This table covers 13 crystals that contain aluminium. For each crystal it gives the minimum direct gap and effective electron mass. The values come from calculations with PBE in SIESTA. Before these calculations, all structures were relaxed with r2SCAN.

```
crystal     structure  minimum direct gap (eV)  electron mass (mₑ)
ScAlCu2O4        C2/m                     2.07                0.64
ScAl2BiO6       P-3m1                     2.62                0.45
SrZrAl2O6      P4/mmm                     2.31                0.61
Sc2AlIn2N5       C2/m                     1.64                0.52
ScAlO3            R-3                     4.49                2.46
La3AlO6            Cm                     3.22                0.70
AlB2PN2         I-4m2                     1.39                0.36
Sc3AlIn3N7         Cm                     1.36                0.48
AlBiO3       P6_3/mmc                     1.62                0.26
Al4As3P          Pmm2                     1.45                0.30
La2ScAl3O9      P-3m1                     2.28                0.83
AlInO3           R-3c                     2.25                0.30
Al5InSb5As         Cm                     0.69                0.09
```

No crystal in the table has an effective electron mass above that of ScAlO3, which is 2.46 mₑ. No crystal has one below that of Al5InSb5As, which is 0.09 mₑ. As a rule, a larger minimum direct gap goes with a larger effective electron mass in this table.

Not every pair follows the trend. For ScAl2BiO6, the minimum direct gap is 2.62 eV and the effective electron mass is 0.45 mₑ. For ScAlCu2O4, they are 2.07 eV and 0.64 mₑ. So ScAl2BiO6 has the larger minimum direct gap but the smaller effective electron mass. Compare AlInO3 with Sc3AlIn3N7. The minimum direct gap is 2.25 eV for AlInO3 and 1.36 eV for Sc3AlIn3N7. AlInO3 thus has the larger minimum direct gap. Its effective electron mass is nevertheless smaller, with 0.30 mₑ versus 0.48 mₑ. This is another exception. Group the crystals by whether they contain scandium. There are 6 that do, with a mean effective electron mass of 0.90 mₑ. The others have a mean effective electron mass of 0.37 mₑ.